All entries in the table below, the maximum shift of a host atom, gap between filled and empty levels and defect formation energy of 13 zinc interstitials in crystals that contain oxygen, are results of calculations with PBEsol performed in VASP.

| crystal | crystal structure | defect | max. shift of a host atom (Å) | gap between filled and empty levels (eV) | defect formation energy (eV) |
|---|---|---|---|---|---|
| MgZnCd2O4 | P3m1 | Zn interstitial, cell of 33 atoms | 1.6 | 0.000 | 0.642 |
| Zn3CdO4 | P3m1 | Zn interstitial, cell of 33 atoms | 1.3 | 0.000 | 1.448 |
| Mg2Zn2CdO5 | R3m | Zn interstitial, cell of 31 atoms | 2.2 | 0.000 | 1.589 |
| ZnBe3SeO3 | Pm | Zn interstitial, cell of 33 atoms | 2.2 | 1.398 | 1.918 |
| MgZn4Cd3O8 | P3m1 | Zn interstitial, cell of 33 atoms | 1.6 | 0.000 | 1.942 |
| MgZn4CdO6 | Pmm2 | Zn interstitial, cell of 25 atoms | 1.0 | 0.164 | 2.405 |
| MgZn2CdO4 | Cm | Zn interstitial, cell of 33 atoms | 1.2 | 0.691 | 2.526 |
| HfZn4SiO8 | I-4 | Zn interstitial, cell of 29 atoms | 1.2 | 1.107 | 2.740 |
| ScZnInO4 | R3m | Zn interstitial, cell of 29 atoms | 1.2 | 0.025 | 3.271 |
| ZnO | wurtzite | Zn interstitial, cell of 37 atoms | 0.2 | 0.000 | 3.430 |
| InGaZnO4 | R3m | Zn interstitial, cell of 29 atoms | 0.8 | 0.000 | 3.589 |
| MgZnO2 | Cm | Zn interstitial, cell of 37 atoms | 0.9 | 0.417 | 4.155 |
| MgZnGe2O6 | R3 | Zn interstitial, cell of 41 atoms | 0.4 | 1.011 | 4.522 |

- On the whole, the maximum shift of a host atom is smaller in crystals whose defect formation energy is higher, although not in every case.
- Compare the Zn interstitial in Mg2Zn2CdO5 with the Zn interstitial in MgZnCd2O4. Although the Zn interstitial in Mg2Zn2CdO5 has the higher defect formation energy (1.589 eV versus 0.642 eV), its maximum shift of a host atom of 2.2 Å is larger than that of the Zn interstitial in MgZnCd2O4, which is 1.6 Å.
- A useful split is between the 6 crystals that contain cadmium and the others. The mean defect formation energy is 1.759 eV for the former and 3.375 eV for the latter.
- The defect formation energy spans a range from 0.642 eV for the Zn interstitial in MgZnCd2O4 to 4.522 eV for the Zn interstitial in MgZnGe2O6.

The energies listed are for neutral defects, where atoms are exchanged with the pure elements.